## Comparison of crystals of four elements by volume per atom and density

Runs with PET-OMat-S in UPET give the volume per atom and density of 8 crystals of four elements shown below. The atomic mass column needs no calculation. Each value derives from the formula.

| crystal | structure | volume per atom (Å³) | mean atomic mass (u) | density (g/cm³) |
|---|---|---|---|---|
| Mg3Cd3Te5Se | P3m1 | 34.15 | 93.9 | 4.57 |
| ZnPb2TeSe2 | Immm | 27.81 | 127.6 | 7.62 |
| Ni3Pd3SiGe2 | Pm | 13.56 | 74.3 | 9.10 |
| MnFePdSi | F-43m | 12.66 | 61.3 | 8.04 |
| ZrHf2GeO8 | Cmmm | 12.04 | 54.1 | 7.46 |
| CoCuRh4O8 | F-43m | 11.30 | 47.3 | 6.95 |
| TmNi2B2C | I4/mmm | 10.65 | 53.3 | 8.31 |
| TiCrCN | Cm | 9.41 | 31.5 | 5.55 |

As a rule, where the mean atomic mass is higher, the volume per atom is larger too. Not every pair follows the rule. The mean atomic mass of ZnPb2TeSe2 is higher than that of Mg3Cd3Te5Se, 127.6 u against 93.9 u, yet its volume per atom, 27.81 Å³, is smaller than that of Mg3Cd3Te5Se, 34.15 Å³. At the top in volume per atom stands Mg3Cd3Te5Se with 34.15 Å³, at the bottom TiCrCN with 9.41 Å³.